Calculated outward shift of the neighbours and maximum shift of a host atom of germanium vacancies

The following table summarises the outward shift of the neighbours and maximum shift of a host atom of 7 germanium vacancies, each calculated with Tersoff as implemented in LAMMPS 22 Jul 2025.

```
crystal  crystal structure                                                                              defect  mean outward shift of neighbours (Å)  max. shift of a host atom (Å)
Si7Ge3                  C2                                          Ge vacancy (site 2 of 2), cell of 39 atoms                                 0.193                           0.21
SiGe           zinc blende                                                        Ge vacancy, cell of 31 atoms                                 0.179                           0.18
Si3Ge                 P3m1                                          Ge vacancy (site 1 of 3), cell of 47 atoms                                 0.148                           0.23
Ge                I4_1/amd               Ge vacancy, +0.5% biaxial strain in the (001) plane, cell of 31 atoms                                 0.142                           0.14
Si3Ge5               P-42m  Ge vacancy (next to 4 Ge), −1% biaxial strain in the (001) plane, cell of 31 atoms                                 0.136                           0.14
SiGe2                 P3m1                                          Ge vacancy (site 6 of 8), cell of 35 atoms                                 0.092                           0.11
SiGe3               P2_1/m   Ge vacancy (site 1 of 3), +2% biaxial strain in the (001) plane, cell of 31 atoms                                −0.242                           0.90
```

For these crystals, the outward shift of the neighbours and the maximum shift of a host atom appear to vary independently of each other. The maximum shift of a host atom is largest for the Ge vacancy in SiGe3 (0.90 Å) and smallest for the Ge vacancy in SiGe2 (0.11 Å).